Calculations with RPBE in SIESTA supplied the mean nearest-neighbour distance, formation energy and density shown below for 12 crystals that contain carbon.

```
crystal	structure	mean nearest-neighbour distance (Å)	formation energy (eV/atom)	density (g/cm³)
Cd3CS	Pmmm	2.4039	0.4399	5.8
MoSiC2	P-4m2	1.9635	0.3851	5.1
Ta3Al2SiC5	P1	2.0676	-0.0070	9.1
NaC8	Fddd	1.6001	-0.0721	1.9
HfSi3C4	R3m	1.9430	-0.1004	5.3
Mg3B5C	Amm2	1.9807	-0.1042	2.7
Ta3Al3C5	Cm	2.1074	-0.1499	8.9
CsC8	Fddd	1.6694	-0.1610	2.8
TiSi3C4	R3m	1.9282	-0.1618	3.3
ZrC	NiAs type	2.3662	-0.7774	6.5
Mg2C2S3O3	C2	1.5775	-1.0334	1.8
ZrHfCN	P3m1	2.3192	-1.2439	9.7
```

In this table the largest mean nearest-neighbour distance belongs to Cd3CS (2.4039 Å) and the smallest to Mg2C2S3O3 (1.5775 Å). On the whole, the mean nearest-neighbour distance is larger where the density is higher. One exception is Ta3Al2SiC5: its density of 9.1 g/cm³ is higher than the 5.8 g/cm³ of Cd3CS, but its mean nearest-neighbour distance, 2.0676 Å, is smaller than that of Cd3CS, 2.4039 Å. With RPBE, volumes tend to come out slightly large and densities correspondingly slightly low.